We consider 12 crystals of space group Pm. Their minimum direct gap, density and volume per atom, given in the table, are results of r2SCAN calculations carried out in VASP.

```
crystal,minimum direct gap (eV),density (g/cm³),volume per atom (Å³)
HfGe2N4,2.11,6.550,13.754
LaLuSc2O6,3.79,6.377,13.014
La2In2N3F3,1.77,6.234,16.153
TaVO5,1.61,5.972,12.389
Zn5HgSe6,1.12,5.828,23.774
Ge4Te3Se,0.49,5.772,27.055
Si3Sn3N8,1.96,4.941,13.261
Mg3Zn4CdO8,1.94,4.837,12.334
ScAl3Ga4N8,3.20,4.702,11.408
Al2Ga2SbAs3,1.02,4.614,24.290
HfSi7C8,2.21,4.449,10.992
Si2Sn,0.41,3.927,24.650
```

On the whole, crystals with a larger volume per atom have a smaller minimum direct gap. The tendency does not hold in every case. Compare HfGe2N4 and TaVO5: the former has the larger volume per atom (13.754 Å³ against 12.389 Å³), but its minimum direct gap is larger (2.11 eV against 1.61 eV).

With volumes per atom of 13.014 Å³ and 13.261 Å³, LaLuSc2O6 and Si3Sn3N8 are almost alike in this respect, yet the minimum direct gap is 3.79 eV for the one and 1.96 eV for the other. Of the crystals in the table, LaLuSc2O6 has the largest minimum direct gap, at 3.79 eV, and Si2Sn the smallest, at 0.41 eV.